For 13 films with (010) faces that contain phosphorus, ionisation energy, band gap and electron affinity were calculated with PBE0@PBE, using GPAW 26.7.0. The table gives the results. All crystals were relaxed with PBE first.

```
crystal         crystal structure    film  ionisation energy (eV)  band gap (eV)  electron affinity (eV)
AlGa2P3(010)                 Imm2  11.7 Å                    6.30            2.5                     3.8
Al2GaAsP2(010)               Imm2   3.9 Å                    6.41            3.3                     3.1
Al2AsP(010)                    Cm  17.9 Å                    6.30            2.4                     3.9
AlGa2P2N(010)                  Cm   5.5 Å                    6.35            2.3                     4.0
Si2P2O(010)                Cmc2_1   9.5 Å                    6.02            2.5                     3.5
AlIn2As2P(010)                 Cm   8.4 Å                    5.94            2.5                     3.4
AlGa2InP4(010)                 Cm   9.9 Å                    6.18            2.4                     3.8
AlGaInP3(010)                  Cm   8.0 Å                    6.28            2.8                     3.4
Al2GaP3(010)                 Imm2  11.7 Å                    6.36            2.6                     3.7
Ga3SbAsP(010)                  Cm   6.2 Å                    5.69            1.6                     4.1
RuP4(010)                     P-1  13.2 Å                    5.97            1.4                     4.5
Ga5AsP4(010)                   Cm   3.9 Å                    6.31            3.2                     3.1
Al3BP4(010)                    Cm   5.6 Å                    6.36            2.1                     4.2
```

Crystals with a larger electron affinity mostly have a smaller band gap. Al2GaP3(010) and AlIn2As2P(010) go against this. Al2GaP3(010) has the larger electron affinity (3.7 eV against 3.4 eV), yet its band gap is larger: 2.6 eV against 2.5 eV.